The table lists the density, elastic constant C33, shear modulus and Debye temperature of 11 crystals of space group P-6m2, calculated with SevenNet-l3i5 in SevenNet 0.13.0.

```
crystal     density (g/cm³)  C33 (GPa)  shear modulus (GPa)  elastic Debye temperature (K)
FeNiPt2               15.44     381.63                   62                         283.99
HfWN2                 14.37     598.60                  102                         399.10
Ta2Nb2CN3             11.20     477.44                  120                         488.83
TaVN2                 10.80     574.17                   93                         456.96
Fe3Co4Ni               8.51     301.46                   68                         420.82
MgCo4Ge                7.65     323.77                   54                         388.68
Al2CuAuO4              7.22     437.02                   66                         454.34
In2CdGeO6              6.25      96.74                   31                         311.29
Ba2Sc2As2C             4.65     123.27                   18                         219.39
Sr2Sc2As2C             4.06     128.70                   21                         259.15
Ca2Sc2As2C             3.42     142.14                   25                         319.83
```

In2CdGeO6 sits at the bottom of the elastic constant C33 range with 96.74 GPa, and HfWN2 at the top with 598.60 GPa. In most cases, the higher the shear modulus, the higher the elastic constant C33. Compared with FeNiPt2, Fe3Co4Ni has a higher shear modulus (68 GPa versus 62 GPa) and yet a lower elastic constant C33 (301.46 GPa versus 381.63 GPa). The comparison of In2CdGeO6 with Sr2Sc2As2C also runs against the tendency. In2CdGeO6 has a higher shear modulus, 31 GPa compared with 21 GPa, while its elastic constant C33, 96.74 GPa, is lower than that of Sr2Sc2As2C, 128.70 GPa. Averaged over the 3 crystals that contain nitrogen, the elastic constant C33 is 550.07 GPa, against 241.84 GPa for the rest.